# Crystals that contain titanium: Drude plasma energy, mean nearest-neighbour distance and basal-plane product of resistivity and mean free path

For 6 crystals that contain titanium, the table gives the Drude plasma energy, mean nearest-neighbour distance and basal-plane product of resistivity and mean free path as calculated with PBE in VASP.

```
crystal	structure	Drude plasma energy (eV)	mean nearest-neighbour distance (Å)	basal-plane product of resistivity and mean free path (×10⁻¹⁶ Ω m²)
TiAlN	I-4m2	3.1	2.02	10.5
TiNbC2	R-3m	5.7	2.20	10.1
LiTiS2	R-3m	3.5	2.50	9.8
TiNbRu2	P4/mmm	4.7	2.68	9.2
HfTiB2	R-3m	6.0	2.31	8.2
TiAlNiCu	P4mm	5.2	2.54	7.1
```

- Where the basal-plane product of resistivity and mean free path is larger, the mean nearest-neighbour distance tends to be smaller.
- Compare LiTiS2 and HfTiB2. The basal-plane product of resistivity and mean free path of LiTiS2 is larger, 9.8 ×10⁻¹⁶ Ω m² against 8.2 ×10⁻¹⁶ Ω m², but its mean nearest-neighbour distance is larger: 2.50 Å against 2.31 Å.
- Of all entries, TiNbRu2 shows the largest mean nearest-neighbour distance (2.68 Å), while TiAlN shows the smallest mean nearest-neighbour distance (2.02 Å).